For 12 crystals of space group Fmmm, the density, maximum zone-centre phonon frequency without LO shift and volume per atom were calculated with PET-MAD-S 1.6, using UPET, and are listed below. The mean atomic mass is taken from the formula, not calculated.

| crystal | density (g/cm³) | mean atomic mass (u) | max. phonon at Γ, no LO shift (cm⁻¹) | volume per atom (Å³) |
|---|---|---|---|---|
| Ga2TeS | 4.8 | 75 | 363.05 | 25.64 |
| TaW2 | 18.4 | 183 | 166.80 | 16.54 |
| AlCuSn | 6.6 | 70 | 233.43 | 17.47 |
| SiGe | 3.7 | 50 | 492.98 | 22.64 |
| Hf2Nb3 | 10.8 | 127 | 176.13 | 19.64 |
| ZnCuSn | 7.4 | 83 | 226.89 | 18.44 |
| Ti4Si3C | 4.3 | 36 | 458.11 | 13.79 |
| TiW4 | 16.2 | 157 | 215.82 | 16.03 |
| WMo6 | 11.4 | 109 | 216.26 | 15.84 |
| In2TeS | 5.4 | 97 | 309.45 | 29.99 |
| Al2TeS | 3.5 | 53 | 463.73 | 25.15 |
| AlGaCu | 6.0 | 53 | 312.37 | 14.69 |

In the table, the maximum zone-centre phonon frequency without LO shift of SiGe (492.98 cm⁻¹) is the highest, and that of TaW2 (166.80 cm⁻¹) the lowest. Crystals with a higher density tend to have a lower maximum zone-centre phonon frequency without LO shift. SiGe and Al2TeS depart from this tendency. The density of SiGe is higher (3.7 g/cm³ against 3.5 g/cm³), but its maximum zone-centre phonon frequency without LO shift is higher (492.98 cm⁻¹ against 463.73 cm⁻¹).